Notes on maximum atomic spin moment and density of states near the Fermi level in point defects in crystals that contain iron

Calculated maximum atomic spin moment and density of states near the Fermi level for 10 point defects in crystals that contain iron (LAK, VASP 6.6.1). All crystal structures had first been relaxed with PBE.

| crystal | crystal structure | defect | max. spin moment of an atom (μB) | DOS within 0.4 eV of the Fermi level (states/eV per atom) |
|---|---|---|---|---|
| Mn2FeIr | Heusler | Ir-on-Mn antisite, cell of 32 atoms | 3.6 | 0.96 |
| FeSe | NiAs type | Bi-doped, cell of 32 atoms | 3.3 | 0.88 |
| Zr2FeCo3 | R-3m | 25% Na | 2.8 | 0.69 |
| FeNi3 | I4/mmm | Ni vacancy (site 1 of 2), cell of 31 atoms | 3.2 | 0.63 |
| Fe8CN | Fm-3m | 12.5% Ni | 3.1 | 0.60 |
| NaFeAs | P4/nmm | Na vacancy, cell of 23 atoms | 3.0 | 0.54 |
| Fe3Sn | P6_3/mmc | 25% Zn | 2.8 | 0.51 |
| FeCoMo4B4 | P4/m | 25% Ga | 2.8 | 0.50 |
| Fe4O3F5 | Amm2 | O vacancy (site 3 of 3), cell of 23 atoms | 3.9 | 0.34 |
| FeCo | CsCl type | 25% Ru | 3.2 | 0.24 |

Mean maximum atomic spin moment: 2.9 μB for the 3 crystals that contain cobalt, 3.3 μB for the rest. Between the density of states near the Fermi level and the maximum atomic spin moment there is no clear connection in this set.